# Crystals of three elements compared by effective electron mass and minimum direct gap

The table lists the effective electron mass and minimum direct gap of 8 crystals of three elements, all calculated with LDA in CP2K. The geometries were taken from an earlier relaxation with r2SCAN, a method different from the one used here.

| crystal | structure | electron mass (mₑ) | minimum direct gap (eV) |
|---|---|---|---|
| Si5GeN8 | I-4 | 0.6 | 3.9 |
| In3BiS6 | P2_1/m | 0.4 | 1.4 |
| Mg5Se2S3 | Cm | 0.2 | 2.5 |
| Zn5SeS4 | Imm2 | 0.1 | 1.6 |
| YIn5N6 | P31m | 0.1 | 0.5 |
| AlGa4P5 | R3m | 0.3 | 1.6 |
| Si3Ge3N8 | Pm | 0.4 | 3.7 |
| Al8SbAs7 | Pm | 0.1 | 1.2 |

Crystals with a larger effective electron mass tend to have a larger minimum direct gap as well. In3BiS6 and Mg5Se2S3 provide a counterexample. The effective electron mass of In3BiS6 is larger (0.4 mₑ against 0.2 mₑ), but the minimum direct gap of In3BiS6 is smaller (1.4 eV against 2.5 eV). Averaged over the 3 crystals that contain nitrogen, the minimum direct gap comes to 2.7 eV. For the remaining crystals the mean is 1.7 eV.